Crystals of two elements: densities

Calculations with PBE, run in the unnamed plane-wave code, supplied the densities of the 9 crystals of two elements collected in the table below. The mean atomic mass does not come from the calculations at all but simply from the composition in the formula.

<table>
<tr><th>crystal</th><th>mean atomic mass (u)</th><th>density (g/cm³)</th></tr>
<tr><td>Al2Si (F-43m)</td><td>27.3</td><td>2.38</td></tr>
<tr><td>K3W2 (R-3m)</td><td>97.0</td><td>3.98</td></tr>
<tr><td>PdGe5 (F-43m)</td><td>78.3</td><td>3.98</td></tr>
<tr><td>BiO5 (R-3m)</td><td>48.2</td><td>5.37</td></tr>
<tr><td>AlCu2 (P6/mmm)</td><td>51.4</td><td>6.56</td></tr>
<tr><td>InW (zinc blende)</td><td>149.3</td><td>8.36</td></tr>
<tr><td>WGe (CsCl type)</td><td>128.2</td><td>13.82</td></tr>
<tr><td>Os2Si (I4_1/amd)</td><td>136.2</td><td>15.94</td></tr>
<tr><td>AuW3 (Fm-3m)</td><td>187.1</td><td>18.82</td></tr>
</table>

Of all the crystals listed, AuW3 has the highest density, namely 18.82 g/cm³, and Al2Si the lowest, namely 2.38 g/cm³. Broadly speaking, a higher density goes hand in hand with a higher mean atomic mass in this table.

The trend does not always hold. AlCu2 has a higher density than K3W2 (6.56 g/cm³ against 3.98 g/cm³), yet its mean atomic mass is lower: 51.4 u compared with 97.0 u. Density is mean atomic mass divided by volume per atom, so heavier atoms do not guarantee a denser crystal if they are spread out enough. That is what happens with K3W2: its volume per atom is 40.46 Å³, while that of AlCu2 is 13.00 Å³.